## Films with (110) faces: work function and maximum atomic spin moment

For 6 films with (110) faces we have calculated the work function and maximum atomic spin moment with AM05, using SIESTA, and the results are collected in the following table. A word on the structures: they were relaxed with PBE before the calculations reported here.

| crystal | crystal structure | film | work function (eV) | max. spin moment of an atom (μB) |
|---|---|---|---|---|
| Fe2CoNi(110) | P4/mmm | 4.1 Å | 4.5 | 2.9 |
| FePd(110) | P4/mmm | 3.8 Å | 4.4 | 3.1 |
| Fe2NiRu(110) | P4/mmm | 6.3 Å | 4.7 | 3.0 |
| FeNi2(110) | I4/mmm | 7.1 Å | 4.4 | 3.0 |
| Mn3Zn2Al(110) | P4/mmm | 7.8 Å | 3.9 | 3.7 |
| MnGa(110) | P4/mmm | 9.6 Å | 4.4 | 3.3 |

Crystals with a larger work function tend to have a smaller maximum atomic spin moment, though the rule is not without exceptions. Fe2NiRu(110) is an exception: its work function is larger than that of Fe2CoNi(110) (4.7 eV against 4.5 eV), yet its maximum atomic spin moment is larger, 3.0 μB against 2.9 μB. Of all the crystals in the table, Fe2NiRu(110) has the largest work function, 4.7 eV, and Mn3Zn2Al(110) the smallest, 3.9 eV. It is useful to split the table. The 3 crystals that contain nickel average 4.5 eV in work function, while the others average 4.2 eV.